The table lists the band gap and electron affinity of 11 sheets that contain selenium. All values were calculated with r2SCAN+D3(BJ)-ATM in the unnamed plane-wave code.

| crystal | form | band gap (eV) | electron affinity (eV) |
|---|---|---|---|
| GaSe | 2 layers | 2.064 | 3.65 |
| WSeS | single layer | 1.841 | 3.75 |
| MoSeS | single layer | 1.675 | 4.13 |
| W2SeS3 | 2 layers | 1.564 | 4.13 |
| InSe | 3 layers | 1.286 | 4.50 |
| WMoSe4 | 3 layers | 1.258 | 3.93 |
| Y2Te2Se | turned 180°, Te over Te | 1.237 | 4.92 |
| MoTeSe | 3 layers | 1.142 | 3.91 |
| SnSe2 | single layer | 1.122 | 5.21 |
| ZrHf2Se6 | single layer | 0.929 | 5.00 |
| HfTeSe | single layer | 0.249 | 4.72 |

The band gap ranges from 0.249 eV for HfTeSe to 2.064 eV for GaSe. In general, a larger band gap goes with a smaller electron affinity, with some exceptions. For InSe and MoTeSe the order is not as expected. InSe has a larger band gap (1.286 eV against 1.142 eV) and a larger electron affinity (4.50 eV against 3.91 eV). Although WMoSe4 and Y2Te2Se have similar band gaps, 1.258 eV and 1.237 eV, their electron affinities of 3.93 eV and 4.92 eV are clearly different.